Data set of films with (110) faces that contain ruthenium with mean nearest-neighbour distance, surface energy and work function

Listed below are the mean nearest-neighbour distance, surface energy and work function of 6 films with (110) faces that contain ruthenium, as calculated with PBE in CP2K.

| crystal | crystal structure | film | mean nearest-neighbour distance (Å) | surface energy (J/m²) | work function (eV) |
|---|---|---|---|---|---|
| NiPtRu2(110) | P4mm | 9.5 Å | 2.5612 | 2.493 | 5.040 |
| TiTaRu2(110) | P4/mmm | 4.4 Å | 2.5643 | 2.224 | 4.439 |
| Ru(110) | fcc | 5.3 Å | 2.5829 | 2.823 | 4.641 |
| Hf2NiRu(110) | Heusler | 4.5 Å | 2.5855 | 1.712 | 3.833 |
| AlRu(110) | CsCl type | 10.5 Å | 2.5918 | 2.267 | 4.855 |
| TiRu2W(110) | P4/mmm | 6.3 Å | 2.6276 | 2.420 | 4.549 |

Sorting by work function brings out a trend: the surface energy is mostly higher where the work function is larger, even if not in every case. Not every pair follows this. NiPtRu2(110) has a larger work function than Ru(110), 5.040 eV against 4.641 eV, yet its surface energy is lower: 2.493 J/m² against 2.823 J/m². At the top end of the surface energy range stands Ru(110) with 2.823 J/m². The bottom end is Hf2NiRu(110) with 1.712 J/m².